The volume per atom and formation energy in this table come from PBE calculations in VASP and cover 12 crystals that contain platinum. The mean atomic mass is not a calculated result. It follows from the formula. PBE tends to give slightly large volumes. The densities are therefore usually slightly too low.

| crystal | structure | volume per atom (Å³) | mean atomic mass (u) | formation energy (eV/atom) |
|---|---|---|---|---|
| Co6NiPtSi8 | R3 | 11.4 | 52.00 | −0.540 |
| TiPtSi2 | P4/mmm | 14.3 | 74.78 | −0.567 |
| MnNi6Pt | P4/mmm | 11.8 | 75.27 | −0.076 |
| Al2CuPtRu2 | P4/mmm | 13.7 | 85.79 | −0.411 |
| Co2NiPtAs2 | P-62m | 13.3 | 86.91 | −0.063 |
| CrPt2Si3 | Pmc2_1 | 14.1 | 87.74 | −0.545 |
| CaPt6PbO8 | Pm-3 | 12.9 | 96.61 | −0.793 |
| Pt3Ge3BC | Amm2 | 18.7 | 103.24 | 0.382 |
| La2Pt2SiGe | Imm2 | 22.8 | 128.12 | −1.134 |
| TbMnPt | Pmc2_1 | 20.1 | 136.32 | −0.663 |
| In2Pt8P | P4/mmm | 16.3 | 165.57 | −0.409 |
| Pt5PbSb | P4/mmm | 18.8 | 186.34 | −0.081 |

The largest volume per atom in the table belongs to La2Pt2SiGe (22.8 Å³), the smallest to Co6NiPtSi8 (11.4 Å³). Crystals with a higher mean atomic mass mostly have a larger volume per atom as well, though not in every case. CaPt6PbO8 does not fit the trend. Compared with TiPtSi2, its mean atomic mass is higher (96.61 u against 74.78 u), while its volume per atom is smaller (12.9 Å³ against 14.3 Å³). I also found In2Pt8P and La2Pt2SiGe going against it. With 165.57 u against 128.12 u, In2Pt8P has a higher mean atomic mass than La2Pt2SiGe, while its volume per atom of 16.3 Å³ is smaller than that of La2Pt2SiGe, which is 22.8 Å³. Averaged over the 3 crystals that contain nickel, the volume per atom is 12.2 Å³, against 16.9 Å³ for the rest.